Volume per atom and density for a set of crystals of three elements

This table holds 10 crystals of three elements. For each one it gives the volume per atom and density, as calculated with PBEsol in VASP.

| crystal | volume per atom (Å³) | density (g/cm³) |
|---|---|---|
| Mg6SiO8 (P6_3mc) | 13.862 | 2.4 |
| Al6NiCu2 (P-3m1) | 15.438 | 4.2 |
| Ba3WS6 (Fm-3m) | 28.035 | 4.7 |
| BaSiGe (R3m) | 27.964 | 4.7 |
| MoTe2O9 (P4/mmm) | 13.704 | 5.0 |
| V3FeSi4 (R3) | 12.374 | 5.4 |
| LaMnAl2 (P4/mmm) | 17.758 | 5.8 |
| HgPbBi2 (P4/mmm) | 28.499 | 12.0 |
| Hf4TiN5 (I4/mmm) | 10.997 | 12.6 |
| ZnAuPt4 (P-6) | 15.113 | 19.1 |

Of all crystals here, HgPbBi2 has the largest volume per atom. Its value is 28.499 Å³. The smallest volume per atom belongs to Hf4TiN5, with 10.997 Å³. For these crystals, the density and the volume per atom do not seem to be related. The density of a crystal follows from two numbers. One is the mean atomic mass in u. The other is the volume per atom in Å³. Their ratio, times 1.6605, is the density in g/cm³.